Results for crystals of two elements: longitudinal speed of sound, transverse speed of sound and Young's modulus

Here we summarize PBE+D3(BJ) calculations in Quantum ESPRESSO 7.5 of the longitudinal speed of sound, transverse speed of sound and Young's modulus for 15 crystals of two elements. The mean atomic mass is included for reference and follows from the formula, not from any calculation.

```
crystal             longitudinal speed of sound (km/s)  transverse speed of sound (km/s)  mean atomic mass (u)  Young's modulus (GPa)
AlN (wurtzite)                                   10.57                              6.12                 20.49                    305
InN (rock salt)                                   6.04                              3.49                 64.41                    257
SiC (Cmmm)                                        9.13                              4.92                 20.05                    146
InN (wurtzite)                                    5.39                              2.77                 64.41                    138
LuS (rock salt)                                   4.44                              2.34                103.52                    133
LaS (rock salt)                                   5.01                              2.72                 85.48                    110
ZnO (wurtzite)                                    5.81                              2.62                 40.69                    105
ZnO (P4_2/mnm)                                    5.60                              2.41                 40.69                     86
InP (zinc blende)                                 4.75                              2.57                 72.90                     81
InAs (zinc blende)                                4.00                              2.15                 94.87                     66
TeSe11 (C2)                                       3.15                              1.86                 83.02                     47
BaCl2 (P-62m)                                     3.76                              1.95                 69.41                     40
CaCl2 (fluorite)                                  4.99                              2.42                 36.99                     39
SrCl2 (fluorite)                                  4.24                              2.15                 52.84                     38
BaCl2 (fluorite)                                  3.68                              1.86                 69.41                     33
```

On the whole, a higher Young's modulus goes with a higher transverse speed of sound, but not in every case. One exception is LuS, with a Young's modulus of 133 GPa and a transverse speed of sound of 2.34 km/s, compared with InP, with a Young's modulus of 81 GPa and a transverse speed of sound of 2.57 km/s. Its Young's modulus is higher, but its transverse speed of sound is lower. The Young's modulus is highest for AlN, with 305 GPa, and lowest for BaCl2 (fluorite), with 33 GPa.